The table lists the maximum gap near the Fermi level and maximum atomic spin moment of 6 point defects in crystals that contain nitrogen, all calculated with rVV10 in the unnamed plane-wave code.

```
crystal  crystal structure                                     defect  max. gap near the Fermi level (eV)  max. spin moment of an atom (μB)
AgNO2                 Imm2                  S-doped, cell of 32 atoms                                 0.5                               0.1
BN                   P-6m2                                    12.5% C                                 2.9                               0.2
AlB5N6                  Cm  N vacancy (site 1 of 6), cell of 35 atoms                                 1.0                               0.1
AlB6N7                  R3                  C-doped, cell of 56 atoms                                 2.2                               0.2
HgCN2               P2_1/c                 Cu-doped, cell of 32 atoms                                 1.0                               0.5
PdN2O6              P2_1/c                 Si-doped, cell of 36 atoms                                 0.6                               0.4
```

The largest maximum gap near the Fermi level belongs to BN with 12.5% C (2.9 eV), the smallest maximum gap near the Fermi level to S-doped AgNO2 (0.5 eV). Sorting by maximum atomic spin moment leaves the maximum gap near the Fermi level without a recognisable pattern. A mean maximum gap near the Fermi level of 2.0 eV holds for the 3 crystals that contain boron, against 0.7 eV for the rest.